### Computed formation energy and volume per atom of crystals that contain cadmium

We run SIESTA with AM05 on 13 crystals that contain cadmium and report their calculated formation energy and volume per atom in the table.

| crystal | structure | formation energy (eV/atom) | volume per atom (Å³) |
|---|---|---|---|
| MgCd4HgSe3S3 | Cm | -0.65 | 26.7 |
| AlCd2AgTe4 | I-42m | -0.27 | 32.2 |
| AlCd2CuTe4 | I-42m | -0.25 | 30.6 |
| Mg4ZnCdO6 | P-3m1 | -2.22 | 10.2 |
| ZnCdSn2O6 | R3 | -1.43 | 12.3 |
| CdSn3O4 | P3m1 | -1.09 | 18.7 |
| CdO | rock salt | -1.12 | 13.1 |
| CdCu2SnTe4 | I-42m | -0.08 | 30.4 |
| ZnCdSe2 | R3m | -0.56 | 25.9 |
| SrCd2S3 | Cmmm | -0.92 | 25.4 |
| AlCd2AuTe4 | I-42m | -0.21 | 32.0 |
| Cd4Se3S | P3m1 | -0.57 | 27.8 |
| Cd2SeS | Pmn2_1 | -0.59 | 26.9 |

The table places AlCd2AgTe4 at the top in volume per atom, with 32.2 Å³, and Mg4ZnCdO6 at the bottom, with 10.2 Å³. A higher formation energy tends to go with a larger volume per atom in this set. An exception is CdCu2SnTe4, whose formation energy of -0.08 eV/atom is higher than that of AlCd2AgTe4 (-0.27 eV/atom), while its volume per atom, 30.4 Å³, is smaller than that of AlCd2AgTe4, 32.2 Å³. The comparison of ZnCdSe2 with Cd2SeS gives a further exception. With -0.56 eV/atom against -0.59 eV/atom, ZnCdSe2 has the higher formation energy, while its volume per atom of 25.9 Å³ is smaller than the 26.9 Å³ of Cd2SeS.